The table below lists the density of states near the Fermi level and defect formation energy of 6 copper vacancies in crystals that contain oxygen, calculated with r2SCAN in VASP 6.6.1.

| crystal | crystal structure | defect | DOS within 0.4 eV of the Fermi level (states/eV per atom) | defect formation energy (eV) |
|---|---|---|---|---|
| Ba2YCu3O8 | P4/mmm | Cu vacancy (6-fold site), cell of 27 atoms | 0.6 | 5.15 |
| LaCu7O12 | Im-3 | Cu vacancy (6-fold site), cell of 39 atoms | 0.4 | 4.17 |
| Cu6SnO8 | Fm-3m | Cu vacancy, cell of 29 atoms | 0.4 | 1.72 |
| Ba2Cu3O5 | Cmmm | Cu vacancy (site 2 of 2), cell of 49 atoms | 0.3 | 1.37 |
| Ba2LaTaCu2O8 | P4/mmm | Cu vacancy, cell of 27 atoms | 0.2 | 1.77 |
| Mg3CuO4 | Pm-3m | Cu vacancy, cell of 31 atoms | 0.2 | 0.68 |

By and large, density of states near the Fermi level increases along with defect formation energy across these crystals. One exception: the Cu vacancy in Ba2LaTaCu2O8 has the higher defect formation energy (1.77 eV against 1.37 eV for the Cu vacancy in Ba2Cu3O5), yet its density of states near the Fermi level (0.2 states/eV per atom) is lower than that of the Cu vacancy in Ba2Cu3O5 (0.3 states/eV per atom). The defects are neutral, and their energies are for atoms exchanged with the pure elements.